Data on crystals that contain zirconium: density, density of states near the Fermi level and formation energy

The following data cover 11 crystals that contain zirconium. Their density, density of states near the Fermi level and formation energy were calculated with optB88-vdW, using CP2K 2026.2.

```
crystal      structure  density (g/cm³)  DOS within 0.2 eV of the Fermi level (states/eV per atom)  formation energy (eV/atom)
ZrAl3           I4/mmm             4.08                                                       0.26                       −0.51
ZrTiSi2           Pmmn             4.80                                                       0.43                       −0.49
ZrSi              Cmmm             5.33                                                       0.45                       −0.51
ZrTi2N3          P-3m1             6.03                                                       0.38                       −1.97
ZrTiWSi6            P2             6.05                                                       0.26                       −0.31
Zr5Se4            I4/m             6.35                                                       0.65                       −1.18
ZrTiGe2           Pmmn             6.46                                                       0.42                       −0.48
ZrWSe4            P2/m             7.00                                                       0.58                       −0.79
Zr3HfSi2Ge2         Pm             7.36                                                       0.22                       −0.75
ZrMoC           I4_1md             7.43                                                       0.59                       −0.37
ZrHfN2           P-6m2            10.44                                                       0.27                       −2.05
```

The density of states near the Fermi level ranges from 0.22 states/eV per atom for Zr3HfSi2Ge2 to 0.65 states/eV per atom for Zr5Se4. There is no evident connection here between density of states near the Fermi level and density.